The 6 crystals that contain nitrogen in the table below are compared by their density of states near the Fermi level, density, formation energy and mean nearest-neighbour distance. Every entry is a calculated value, obtained with PBE as implemented in VASP 6.6.1.

```
crystal	structure	DOS within 0.2 eV of the Fermi level (states/eV per atom)	density (g/cm³)	formation energy (eV/atom)	mean nearest-neighbour distance (Å)
WN	rock salt	0.7	15.88	0.319	2.179
RuWN	P4/nmm	0.7	14.22	-0.027	2.313
Al3GaAs2N2	Fmm2	0.2	4.18	-0.454	2.108
TaWMo2N4	Pmm2	0.5	12.19	-0.485	2.179
HfTaNb2N4	P2/m	0.4	11.33	-1.171	2.209
ZrHfCrN3	P3m1	0.3	9.29	-1.303	2.182
```

The density ranges from 4.18 g/cm³ for Al3GaAs2N2 to 15.88 g/cm³ for WN. Crystals with a higher density tend, on the whole, to have a higher density of states near the Fermi level as well. Averaged over the 3 crystals that contain tungsten, the density is 14.10 g/cm³. For the remainder, the average is 8.27 g/cm³.